Band gaps for a set of crystals of space group P-6m2 that contain selenium

Here we list band gaps for 7 crystals of space group P-6m2 that contain selenium. The calculations used LDA and were run in Elk. Before these calculations, all structures had been relaxed with PBEsol. Unlike the other values, the mean atomic mass does not come from the calculations. It is fixed by the formula.

| crystal | band gap (eV) | mean atomic mass (u) |
|---|---|---|
| LiScSeS | 0.719 | 40.7 |
| LiScSe2 | 0.581 | 52.5 |
| Mg3SeS2 | 1.834 | 36.0 |
| Y4As2Se3 | 0.000 | 82.5 |
| Ca3SeS2 | 1.689 | 43.9 |
| Na2LiCuSe2 | 0.206 | 45.7 |
| Ba3SeS2 | 1.943 | 92.5 |

The mean atomic mass does not follow the band gap in any clear way in these data. The band gap is largest for Ba3SeS2 and smallest for Y4As2Se3. The values are 1.943 eV and 0.000 eV.

Expect the LDA band gaps to be smaller than measured values in most cases.